The table lists the distance to the site's neighbours and change in volume per atom of 9 point defects in crystals that contain nitrogen, which we calculate with PBEsol in the unnamed code.

\begin{tabular}{lrrrr}
\hline
crystal & crystal structure & defect & mean distance to neighbours (Å) & change in volume (\%) \\
\hline
CaPdBN & P4/nmm & C-doped, cell of 32 atoms & 1.4367 & 0.70 \\
Si2N2O & Cmc2\_1 & 6.25\% Ru & 1.8994 & 1.66 \\
Ti2N & rutile & 25\% V & 1.9850 & -3.78 \\
Li3N & P6/mmm & O-doped, cell of 32 atoms & 2.0807 & -1.08 \\
GaIn2N3 & P3m1 & 25\% Mg & 2.0932 & -2.70 \\
CrMoCN & P-6m2 & O-doped, cell of 32 atoms & 2.1234 & -0.03 \\
ScTi3N4 & R-3m & 8.33\% Nb & 2.1545 & 0.87 \\
Y3Sc4N7 & R3m & 16.7\% Hf & 2.2459 & -1.82 \\
WMo7N8 & Pmm2 & 6.25\% P & 2.2949 & 2.98 \\
\hline
\end{tabular}

Of all crystals listed, WMo7N8 with 6.25% P shows the largest change in volume per atom, at 2.98 %, while Ti2N with 25% V shows the smallest, at -3.78 %. We find no clear connection between the change in volume per atom and the distance to the site's neighbours of these crystals.